We consider 12 crystals of two elements. Their band gap, minimum optical phonon frequency and mean nearest-neighbour distance were calculated with VASP 6.6.1 at the MS2 level and are listed below.

| crystal | structure | band gap (eV) | min. optical phonon at Γ (cm⁻¹) | mean nearest-neighbour distance (Å) |
|---|---|---|---|---|
| LaAl6 | Pm-3m | 0.0 | -74.51 | 2.678 |
| MgB2 | P6/mmm | 0.0 | 344.93 | 2.008 |
| WB2 | P6/mmm | 0.0 | 223.39 | 1.954 |
| InN | wurtzite | 0.0 | 121.49 | 2.164 |
| La2O3 | P-3m1 | 4.0 | 101.49 | 2.427 |
| SiO2 | rutile | 6.2 | 226.40 | 1.762 |
| Mg2Si | antifluorite | 0.5 | 262.68 | 2.733 |
| Mg2Sn | antifluorite | 0.0 | 191.40 | 2.931 |
| Mg2Ge | antifluorite | 0.3 | 217.62 | 2.757 |
| TiIn | P4/mmm | 0.0 | 116.44 | 2.960 |
| WAs2 | I4/mmm | 0.0 | 123.11 | 2.644 |
| TiAl | P4/mmm | 0.0 | 274.06 | 2.801 |

The minimum optical phonon frequency does not follow the mean nearest-neighbour distance in any evident way here.

Where the table gives a negative phonon frequency, the frequency is in fact imaginary, and the structure as given is therefore not stable.